## Crystals of space group Imm2 that contain phosphorus compared by bulk modulus, transverse speed of sound and maximum zone-centre phonon frequency without LO shift

We calculated the bulk modulus, transverse speed of sound and maximum zone-centre phonon frequency without LO shift of 18 crystals of space group Imm2 that contain phosphorus with PET-MAD-S 1.6, running the calculations in UPET 0.3.1. The table gathers the results.

```
crystal     bulk modulus (GPa)  transverse speed of sound (km/s)  max. phonon at Γ, no LO shift (cm⁻¹)
Al3P2N                   110.2                               5.0                                658.26
NbVP2                    173.2                               4.4                                388.11
Al2GaP3                   79.7                               4.0                                437.77
Al5As3P2                  72.1                               3.7                                434.16
AlGa4P5                   78.7                               3.6                                434.74
Al2Ga2InP5                76.1                               3.5                                455.22
Al5As4P                   69.9                               3.5                                423.01
Al6InAs6P                 67.5                               3.2                                432.35
Ga5SbAs2P2                65.2                               2.9                                354.28
Ga5As4P                   65.1                               2.9                                344.00
AlGaTlP3                  72.9                               2.9                                423.56
GaIn2P3                   68.6                               2.8                                357.90
Al2GaSb2P                 57.3                               2.8                                412.38
In3AsP2                   61.6                               2.4                                319.32
Al2GaBi2P                 51.1                               2.3                                406.93
In3As2P                   58.6                               2.2                                304.84
In5SbAs2P2                56.2                               2.2                                304.90
In5As4P                   57.1                               2.1                                307.69
```

There is a tendency here, though not a strict law. A higher bulk modulus generally goes with a higher transverse speed of sound. The trend breaks for GaIn2P3 and Ga5As4P: GaIn2P3 has a higher bulk modulus (68.6 GPa, against 65.1 GPa for Ga5As4P), but the transverse speed of sound of GaIn2P3 is lower, at 2.8 km/s against 2.9 km/s.

Of all the crystals listed, Al3P2N has the highest transverse speed of sound and In5As4P the lowest transverse speed of sound, with 5.0 km/s and 2.1 km/s. In Al5As4P 3.5 km/s, Ga5As4P 2.9 km/s, In5As4P 2.1 km/s, a single element is replaced by the next one down its group each time, and the transverse speed of sound goes down with each replacement. A mean transverse speed of sound of 2.6 km/s for the 7 crystals that contain indium stands against 3.5 km/s for all the others.